### Crystals of space group Cmm2 that contain lead: lattice parameter c, density of states near the Fermi level and lattice parameter b

The table we put together listed the lattice parameter c, density of states near the Fermi level and lattice parameter b of 7 crystals of space group Cmm2 that contain lead, all calculated with PBE in VASP.

```json
[
  {"crystal": "Si5GePb2", "c (Å)": 5.979, "DOS within 0.2 eV of the Fermi level (states/eV per atom)": 0.070, "b (Å)": 8.269},
  {"crystal": "Si5Sn2Pb", "c (Å)": 5.986, "DOS within 0.2 eV of the Fermi level (states/eV per atom)": 0.085, "b (Å)": 8.443},
  {"crystal": "Si3Ge2PbC2", "c (Å)": 5.473, "DOS within 0.2 eV of the Fermi level (states/eV per atom)": 0.327, "b (Å)": 8.055},
  {"crystal": "Zr3Ge2PbC2", "c (Å)": 6.067, "DOS within 0.2 eV of the Fermi level (states/eV per atom)": 0.594, "b (Å)": 8.642},
  {"crystal": "Hf3Ge2PbC2", "c (Å)": 5.997, "DOS within 0.2 eV of the Fermi level (states/eV per atom)": 0.603, "b (Å)": 8.726},
  {"crystal": "Ta3Ge2PbC2", "c (Å)": 5.731, "DOS within 0.2 eV of the Fermi level (states/eV per atom)": 0.633, "b (Å)": 8.856},
  {"crystal": "Mo3Ge2PbC2", "c (Å)": 5.782, "DOS within 0.2 eV of the Fermi level (states/eV per atom)": 0.683, "b (Å)": 8.739}
]
```

Mo3Ge2PbC2 stood out with the highest density of states near the Fermi level of the set, 0.683 states/eV per atom, and Si5GePb2 with the lowest density of states near the Fermi level, 0.070 states/eV per atom. There was a rough trend: a higher density of states near the Fermi level tended to come with a larger lattice parameter b. One exception was Si3Ge2PbC2 against Si5GePb2. Si3Ge2PbC2 had the higher density of states near the Fermi level (0.327 states/eV per atom against 0.070 states/eV per atom), yet its lattice parameter b was smaller, 8.055 Å against 8.269 Å. Among the 3 crystals that contain silicon, the average density of states near the Fermi level was 0.161 states/eV per atom, against 0.628 states/eV per atom among all the others.

Calculations of this sort did not show which of these crystals can be made, and some of them have only ever existed on paper.